The table below gives calculated values of the density and minimum direct gap for 10 crystals of space group R3m. All calculations used PBE+D3 as implemented in CP2K.

| crystal | density (g/cm³) | minimum direct gap (eV) |
|---|---|---|
| Al4As3P | 3.354 | 2.0 |
| GaAlP2 | 3.195 | 1.8 |
| Al5Ga2As5P2 | 3.750 | 1.2 |
| AlB3N4 | 3.415 | 4.1 |
| CuSeCN | 3.570 | 2.1 |
| Al2AsP | 3.034 | 2.2 |
| AlInP2 | 3.648 | 1.5 |
| GaBAs2 | 5.186 | 0.2 |
| Zn2TeS | 5.011 | 0.3 |
| Mg3Zn4O7 | 4.291 | 1.1 |

Across the table, density and minimum direct gap broadly move in opposite directions. One departure from this trend involves AlB3N4 and GaAlP2: although the density of AlB3N4 is higher (3.415 g/cm³ versus 3.195 g/cm³), its minimum direct gap, 4.1 eV, is larger than that of GaAlP2, 1.8 eV. Among the crystals listed, the highest density is found for GaBAs2, at 5.186 g/cm³, while Al2AsP has the lowest, at 3.034 g/cm³.